**Films that contain phosphorus: calculated ionisation energy and band gap**

For 8 films that contain phosphorus, the ionisation energy and band gap listed here were calculated with revPBE+D3(BJ), using CP2K 2026.2. Prior to the calculations, PBE was used to relax the crystal structures.

| crystal | crystal structure | film | ionisation energy (eV) | band gap (eV) |
|---|---|---|---|---|
| Al2GaIn2P5(11-20) | R3m | 8.0 Å | 5.57 | 1.5 |
| Al2AsP(11-20) | R3m | 9.9 Å | 5.38 | 1.0 |
| AlGaInP3(010) | Cm | 6.0 Å | 5.50 | 0.7 |
| In5AsP4(100) | I-4m2 | 6.4 Å | 5.04 | 0.7 |
| InBP2(11-20) | R3m | 7.4 Å | 4.92 | 0.6 |
| Sr3Ca6BiSb2P3(110) | – | 9 Å, Sb at the surface | 3.50 | 0.4 |
| SrCa2BiP(110) | – | 9 Å, Bi at the surface | 3.54 | 0.3 |
| Sr3Ca6BiAs2P3(110) | – | 9 Å, As at the surface | 3.34 | 0.2 |

Where the band gap is larger, the ionisation energy is usually higher too. Against this tendency, Al2AsP(11-20) has a larger band gap than AlGaInP3(010) (1.0 eV against 0.7 eV) but a lower ionisation energy (5.38 eV against 5.50 eV). For the 3 crystals that contain aluminium, the band gap averages 1.1 eV, whereas the other crystals average 0.4 eV. Across the table, the band gap is largest for Al2GaIn2P5(11-20) (1.5 eV) and smallest for Sr3Ca6BiAs2P3(110) (0.2 eV).